Results: c-axis Drude plasma energy, basal-plane product of resistivity and mean free path and c-axis phonon-limited resistivity at 300 K for crystals of three elements

This table holds the c-axis Drude plasma energy, basal-plane product of resistivity and mean free path and c-axis phonon-limited resistivity at 300 K of 12 crystals of three elements, calculated with PBEsol in the unnamed plane-wave code. The mean atomic mass in the table is not a calculated result. It follows from the formula.

```
crystal   structure  c-axis Drude plasma energy (eV)  mean atomic mass (u)  basal-plane product of resistivity and mean free path (×10⁻¹⁶ Ω m²)  c-axis phonon-limited resistivity at 300 K (μΩ cm)
In4CuAu      P4/mmm                             7.31                 120.0                                                                 10.9                                                6.93
TaWC            R3m                             5.34                 125.6                                                                  9.2                                               20.15
TaWSi4       P4/mmm                             2.19                  79.5                                                                 17.1                                               39.41
ZrTaSi       P4/nmm                             2.78                 100.1                                                                 13.7                                               35.66
Zr2GaSb3      P-4m2                             1.78                 102.9                                                                 15.8                                              121.38
TiTaAl2      I4/mmm                             5.14                  70.7                                                                 10.5                                               18.91
VMoC2         P-3m1                             5.03                  42.7                                                                  7.3                                               34.04
HfNbC2        P-3m1                             4.17                  73.9                                                                 11.4                                               72.09
Hf2Al3Ir       R-3m                             4.34                 105.0                                                                 15.6                                               20.50
Zr2PdSb3      P-4m2                             1.60                 109.0                                                                 14.6                                              184.98
Ta3NbN2        P3m1                             6.46                 110.6                                                                 11.0                                               12.43
HfTiC           R3m                             3.12                  79.5                                                                 11.6                                               39.38
```

I get the largest basal-plane product of resistivity and mean free path for TaWSi4, at 17.1 ×10⁻¹⁶ Ω m², and the smallest basal-plane product of resistivity and mean free path for VMoC2, at 7.3 ×10⁻¹⁶ Ω m². On the whole, the basal-plane product of resistivity and mean free path is smaller where the c-axis Drude plasma energy is higher. An exception is In4CuAu: its c-axis Drude plasma energy is higher than that of VMoC2 (7.31 eV against 5.03 eV), yet its basal-plane product of resistivity and mean free path is larger (10.9 ×10⁻¹⁶ Ω m² against 7.3 ×10⁻¹⁶ Ω m²). I split the table: the 4 crystals that contain carbon average 9.9 ×10⁻¹⁶ Ω m² in basal-plane product of resistivity and mean free path, the remaining ones 13.7 ×10⁻¹⁶ Ω m².